The 19 crystals that contain tellurium in the table were treated with PBEsol in GPAW, and their density and mean nearest-neighbour distance are given as calculated. Unlike the other columns, the mean atomic mass comes from the formula, not from the calculations.

```
crystal      structure  density (g/cm³)  mean nearest-neighbour distance (Å)  mean atomic mass (u)
Na2Li2TeSe3       P3m1             3.79                                 2.72                  53.0
CdPbTeSe          Amm2             7.68                                 2.82                 131.5
Pb3TeSe2          P2/m             8.38                                 3.08                 151.2
Ge3SnTe2Se2       C2/m             6.29                                 2.84                  93.7
SiTeO4            Cmmm             5.56                                 1.87                  36.6
SnPbTeSe           R3m             7.49                                 3.04                 133.1
Ba2Ag2TeC        P-6m2             6.65                                 2.78                 105.0
CdCu2SnTe4       I-42m             6.15                                 2.61                 108.6
ZnAlSbTe           R3m             4.98                                 2.62                  85.4
NiSbTe2S2        P-6m2             6.17                                 2.61                  83.3
NaBiTe2       I4_1/amd             6.43                                 3.11                 121.8
Cu2GeTe3            Cm             6.12                                 2.54                  97.1
Mg4TeSeS2         Cmmm             3.77                                 2.69                  46.0
ZnHg5Te6          P31m             7.62                                 2.74                 152.8
B2TeS2          I4_1md             4.33                                 1.99                  42.7
NaLiTe2       P6_3/mmc             4.33                                 2.98                  71.3
Pb3TeSe2          Immm             8.38                                 3.06                 151.2
CsLiTe          P4/nmm             4.35                                 3.16                  89.1
CdSnTeSe        P4/mmm             6.87                                 2.96                 109.4
```

Ordered by mean atomic mass, the crystals fall roughly into the same order of density. The trend does not hold for NaLiTe2 relative to SiTeO4. The mean atomic mass is higher for NaLiTe2 (71.3 u) than for SiTeO4 (36.6 u), while the density is lower for NaLiTe2 (4.33 g/cm³) than for SiTeO4 (5.56 g/cm³). Density is mean atomic mass divided by volume per atom, so the roomier packing of NaLiTe2 (27.321 Å³ per atom, against 10.942 Å³ for SiTeO4) makes it less dense than SiTeO4 even though its atoms are heavier.